# Maximum shift of a host atom and gap between filled and empty levels of oxygen vacancies in crystals that contain oxygen

Listed here are 7 oxygen vacancies in crystals that contain oxygen together with their maximum shift of a host atom and gap between filled and empty levels. The values come from PBEsol calculations run in VASP.

```
crystal    crystal structure                                               defect  max. shift of a host atom (Å)  gap between filled and empty levels (eV)
MgGeO3                  C2/m  O vacancy (next to 3 Ge and 1 Mg), cell of 29 atoms                            1.1                                      2.63
Si3GeO8                  P-4  O vacancy (next to 1 Ge and 1 Si), cell of 23 atoms                            0.8                                      4.96
ScInSi2O7                 C2            O vacancy (site 1 of 4), cell of 32 atoms                            0.6                                      3.02
ZnCdRh4O8              F-43m  O vacancy (next to 1 Cd and 3 Rh), cell of 27 atoms                            0.6                                      0.47
Zn3CdO4                 P3m1            O vacancy (site 1 of 4), cell of 31 atoms                            0.4                                      1.19
BaPbO3                  Imma            O vacancy (5-fold site), cell of 29 atoms                            0.2                                      0.00
BaTiO3                  Amm2           O vacancy (next to 2 Ti), cell of 29 atoms                            0.2                                      0.00
```

Crystals with a larger maximum shift of a host atom tend to have a larger gap between filled and empty levels as well. For the O vacancy in MgGeO3 and the O vacancy in Si3GeO8, the relation is reversed. The maximum shift of a host atom of the O vacancy in MgGeO3 is larger (1.1 Å against 0.8 Å), but its gap between filled and empty levels is smaller (2.63 eV against 4.96 eV).